## Calculated density and mean nearest-neighbour distance of crystals of space group Imm2

Listed below are 15 crystals of space group Imm2 together with their density and mean nearest-neighbour distance. These values were obtained from PBE+D3(BJ) calculations in VASP. The mean atomic mass listed in the table is obtained from the formula and not from the calculations. The calculations say nothing about whether these crystals can be made, and some of them have so far existed only on paper.

| crystal | mean atomic mass (u) | density (g/cm³) | mean nearest-neighbour distance (Å) |
|---|---|---|---|
| NbW3S8 | 75.1 | 7.07 | 2.4127 |
| NbMo3S8 | 53.1 | 5.04 | 2.4079 |
| NbReMo2S8 | 60.6 | 5.77 | 2.3989 |
| V3WS8 | 49.4 | 4.92 | 2.3476 |
| Au4BrCl3 | 121.8 | 7.94 | 2.3303 |
| AlB3Sb4 | 68.3 | 4.97 | 2.2264 |
| VBrClO | 45.6 | 3.88 | 2.1326 |
| Zn2CdSnO4 | 53.2 | 5.61 | 2.0698 |
| AlB3As4 | 44.9 | 3.92 | 2.0108 |
| AlB7As8 | 43.9 | 3.96 | 1.9821 |
| AlB3P4 | 22.9 | 2.27 | 1.9102 |
| AgS2N | 46.5 | 4.41 | 1.7769 |
| LiS2ClO2 | 23.1 | 1.85 | 1.7544 |
| InB3N4 | 25.4 | 3.70 | 1.5258 |
| ScAlB10N12 | 14.5 | 2.54 | 1.4928 |

At 2.4127 Å, the mean nearest-neighbour distance of NbW3S8 is the largest in this set. That of ScAlB10N12, at 1.4928 Å, is the smallest. In general, crystals with a larger mean nearest-neighbour distance also have a higher mean atomic mass, although the relation is not strict. The tendency is not followed by NbMo3S8 and Au4BrCl3. Here NbMo3S8 has the larger mean nearest-neighbour distance, 2.4079 Å compared with 2.3303 Å, while its mean atomic mass of 53.1 u is lower than the value of 121.8 u for Au4BrCl3.